**Crystals of space group P-3m1: calculated band gap, lattice parameter a and density**

Below are 7 crystals of space group P-3m1. For each one, SIESTA calculations at the vdW-DF level give the band gap, lattice parameter a and density shown.

| crystal | band gap (eV) | a (Å) | density (g/cm³) |
|---|---|---|---|
| HgGe2Br6 | 2.1 | 4.13 | 4.797 |
| Fe2Ge2O5 | 0.0 | 3.33 | 4.914 |
| Hf2CN4 | 2.5 | 3.56 | 7.872 |
| Ti2CN4 | 0.9 | 3.35 | 3.520 |
| IrRu | 0.0 | 2.77 | 16.565 |
| CdGe2Br6 | 2.4 | 4.11 | 4.293 |
| Zr2CN4 | 2.0 | 3.60 | 4.534 |

Of all entries, HgGe2Br6 shows the largest lattice parameter a (4.13 Å) and IrRu the smallest (2.77 Å). Sort the table by lattice parameter a, and the band gap mostly increases along with it. The tendency breaks for HgGe2Br6 and Hf2CN4. With 4.13 Å against 3.56 Å, the lattice parameter a of HgGe2Br6 is larger, yet its band gap (2.1 eV) is smaller than that of Hf2CN4 (2.5 eV). Only one element changes in Ti2CN4 3.35 Å, Zr2CN4 3.60 Å, Hf2CN4 3.56 Å, moving down its group, yet the lattice parameter a goes up at some steps and down at others. Split the table into the 3 crystals that contain germanium and the rest. The mean lattice parameter a is 3.86 Å in the first group and 3.32 Å in the second.